# Formation energy and minimum direct gap across crystals that contain calcium, calculated values

The table below lists the formation energy and minimum direct gap of 8 crystals that contain calcium, which I calculated with vdW-DF in SIESTA 5.4.2.

| crystal | structure | formation energy (eV/atom) | minimum direct gap (eV) |
|---|---|---|---|
| CaZrSeC | P3m1 | -0.675 | 1.08 |
| CaHf2SnO6 | Amm2 | -3.210 | 3.40 |
| Ca2ZrTiO6 | Fm-3m | -3.408 | 2.41 |
| Ca2ZrO4 | I4/mmm | -3.461 | 3.41 |
| CaF2 | P4/mmm | -4.150 | 5.74 |
| CaF2 | rutile | -4.352 | 6.72 |
| CaF2 | Pnma | -4.387 | 7.58 |
| CaF2 | fluorite | -4.428 | 7.43 |

Minimum direct gap and formation energy broadly move in opposite directions. Most crystals with a larger minimum direct gap have a lower formation energy. Not every crystal fits. Compared with Ca2ZrTiO6, CaHf2SnO6 has a larger minimum direct gap (3.40 eV versus 2.41 eV) but a higher formation energy (-3.210 eV/atom versus -3.408 eV/atom).